This table covers 7 phosphorus-doped crystals that contain selenium. It shows the distance to the site's neighbours and change in volume per atom of each. The values were computed with r2SCAN+rVV10, using the unnamed code.

| crystal | crystal structure | defect | mean distance to neighbours (Å) | change in volume (%) |
|---|---|---|---|---|
| Sn4Pb2Se3S3 | Pm | P-doped, cell of 24 atoms | 2.8648 | −3.117 |
| GeSb2Te2Se2 | R3m | P-doped, cell of 28 atoms | 2.8799 | −1.696 |
| HfCu2Se3 | C2/m | P-doped, cell of 24 atoms | 2.5233 | −1.579 |
| SnSb4Se7 | P-3m1 | P-doped, cell of 48 atoms | 2.8510 | −1.150 |
| WMo2Te4Se2 | P-6m2 | P-doped, cell of 36 atoms | 2.3683 | −1.092 |
| WMo3Te7Se | P3m1 | P-doped, cell of 48 atoms | 2.3870 | −0.789 |
| W4SeS7 | P3m1 | P-doped, cell of 48 atoms | 2.4053 | −0.638 |

The distance to the site's neighbours ranges from 2.3683 Å to 2.8799 Å. The low end is P-doped WMo2Te4Se2. The high end is P-doped GeSb2Te2Se2. The distance to the site's neighbours mostly falls as the change in volume per atom grows. A few crystals may break this pattern.

Compare P-doped W4SeS7 with P-doped WMo2Te4Se2. The change in volume per atom is larger for P-doped W4SeS7, at −0.638 % against −1.092 %. The distance to the site's neighbours of P-doped W4SeS7, 2.4053 Å, is nevertheless larger than that of P-doped WMo2Te4Se2, 2.3683 Å. Split the table by whether the crystals contain tungsten. The 3 that do have a mean distance to the site's neighbours of 2.3869 Å. The rest have 2.7797 Å.